# Mean nearest-neighbour distance and surface energy of films with (100) faces that contain oxygen

For 7 films with (100) faces that contain oxygen, mean nearest-neighbour distance and surface energy were computed. The method was MACE-MPA-0+D3(BJ), and the program was MACE. The table shows the results.

| crystal | crystal structure | film | mean nearest-neighbour distance (Å) | surface energy (J/m²) |
|---|---|---|---|---|
| SrSnO3(100) | Pnma | 8.7 Å | 2.13 | 1.45 |
| Sr2HfSnO6(100) | I4/m | 5.7 Å | 2.10 | 1.36 |
| SrCaTi2O6(100) | I-42m | 5.4 Å | 1.96 | 1.15 |
| Mg2Ge3O8(100) | C2/m | 9.7 Å | 1.91 | 1.22 |
| ScGaO3(100) | C2/m | 12.5 Å | 1.90 | 0.83 |
| MgGeO3(100) | C2/m | 10.7 Å | 1.88 | 1.12 |
| GeO2(100) | P4_12_12 | 5.0 Å | 1.77 | 0.60 |

- SrSnO3(100) has the highest surface energy in the table, 1.45 J/m². The lowest surface energy belongs to GeO2(100), with 0.60 J/m².
- A higher surface energy mostly goes with a larger mean nearest-neighbour distance.
- Mg2Ge3O8(100) and SrCaTi2O6(100) break the trend. The surface energy is higher for Mg2Ge3O8(100) (1.22 J/m²) than for SrCaTi2O6(100) (1.15 J/m²). The mean nearest-neighbour distance is smaller for Mg2Ge3O8(100) (1.91 Å) than for SrCaTi2O6(100) (1.96 Å).
- Of the crystals in the table, 3 contain strontium. Mean surface energy of this group: 1.32 J/m². Mean surface energy of the others: 0.94 J/m².